Crystals of space group R3: elastic constant C44, formation energy and volume per atom

What follows are the calculated elastic constant C44, formation energy and volume per atom of 13 crystals of space group R3. The method was SevenNet-0+D3(BJ), and the program was SevenNet 0.13.0.

```
crystal    C44 (GPa)  formation energy (eV/atom)  volume per atom (Å³)
Ru4SiGe3        32.7                     -0.5109                 13.67
Al2GaInS6       29.4                     -0.8905                 18.28
MgGeBr6          2.5                     -1.1443                 29.43
CdPO3            0.5                     -1.4906                 16.82
MgCdSn2O6       46.1                     -1.8889                 12.31
ScGa2InO6       66.6                     -2.2785                 11.08
ScAlGa2O6       78.5                     -2.6463                  9.97
NaLiTa2O6       70.3                     -2.7471                 11.37
Mg2TiSiO6       79.2                     -2.9210                  9.54
ScAl2GaO6       98.9                     -2.9383                  9.56
Mg2ZrSiO6       77.7                     -2.9452                 10.06
Mg2HfSiO6       77.6                     -3.0205                 10.05
Y2AlGaO6        78.4                     -3.1066                 10.77
```

ScAl2GaO6 has the highest elastic constant C44 in the table. The lowest belongs to CdPO3. In most cases, the crystals with the higher elastic constant C44 show the smaller volume per atom.

Y2AlGaO6 and Mg2HfSiO6 go against this tendency. Y2AlGaO6 has the higher elastic constant C44, 78.4 GPa against 77.6 GPa. Yet its volume per atom is larger, 10.77 Å³ against 10.05 Å³. On average, the elastic constant C44 is 67.4 GPa for the 10 crystals that contain oxygen. For the rest, it is 21.5 GPa.